Crystals that contain lead: calculated band gaps

For 18 crystals that contain lead, the table gives the band gaps as we calculate them with PBE, using VASP 6.6.1. These calculations start from structures that we relax beforehand with LDA. Unlike the other columns, the mean atomic mass follows directly from the formula.

```
crystal        structure  mean atomic mass (u)  band gap (eV)
Ba2CaZr4PbO12     I4/mmm                 53.94          3.461
SrTiSnPbO6          Pmm2                 55.74          2.824
ZrTiPb2O6           Pmm2                 64.95          2.245
TiVPb2S6            Pmm2                 70.56          0.000
HfTiPb2O6           Pmm2                 73.68          2.281
LaNbPb2O6           Pmm2                 74.22          1.765
Cd4PbSeS4          I-4m2                 86.41          1.183
Cs2ZnPbBr6          Pmm2                101.78          1.925
Cd2Pb2SeS3        I4/mmm                101.80          0.000
Cs2CdPbBr6          Pmm2                106.49          0.631
CdPbSeS            I-4m2                107.66          0.000
GePb6C5             P3m1                114.66          0.000
GePb3C2            I-4m2                119.71          0.000
Mg3Pb5Te6Se2          Cm                127.03          0.614
Pb2SeS              C2/m                131.36          0.163
Pb2TeSe             R-3m                155.24          0.399
BaPb3               R-3m                189.73          0.000
AuPb2             I4/mcm                203.79          0.000
```

We find nearly the same mean atomic mass for Cs2ZnPbBr6 and Cd2Pb2SeS3, 101.78 u and 101.80 u, while their values of band gap, 1.925 eV and 0.000 eV, differ clearly. As a tendency, the table pairs a higher mean atomic mass with a smaller band gap. Cs2CdPbBr6 and TiVPb2S6 go against this tendency: Cs2CdPbBr6 has the higher mean atomic mass (106.49 u against 70.56 u), yet its band gap is larger, 0.631 eV against 0.000 eV.